# The band gaps of crystals that contain gallium

The following table gathers calculated band gaps for 13 crystals that contain gallium. The calculations were performed in VASP 6.6.1 at the HSE06 level. Structural relaxation had been carried out in advance with r2SCAN. It should be borne in mind that the mean atomic mass follows from the formula rather than from the calculations.

```
crystal	structure	mean atomic mass (u)	band gap (eV)
GaB2Sb3	P3m1	76	0.00
AlGa7Sb4As4	P3m1	81	0.00
Ga2In4As3N3	P3m1	72	0.00
Ga2InSb3	P3m1	103	0.23
Ga2InSb3	I-4m2	103	0.52
Al3Ga2Sb5	Imm2	83	1.49
AlGaInN3	P6_3mc	42	2.10
AlGa2In2P5	C2	55	2.18
ScGa5N6	P-4m2	40	3.00
ZnAlGaSe4	I-4	68	3.00
GaSbO4	C2/m	43	3.22
ScAlGa2In4O12	P1	43	3.25
MgGaInO4	R3m	39	3.73
```

For the other crystals the mean band gap is 1.25 eV, while for the 3 that contain oxygen it is 3.40 eV. A higher mean atomic mass tends to go with a smaller band gap in this table. Compare Ga2InSb3 (I-4m2) with GaB2Sb3. With 103 u against 76 u, Ga2InSb3 (I-4m2) has a higher mean atomic mass, yet its band gap of 0.52 eV is larger than the 0.00 eV of GaB2Sb3.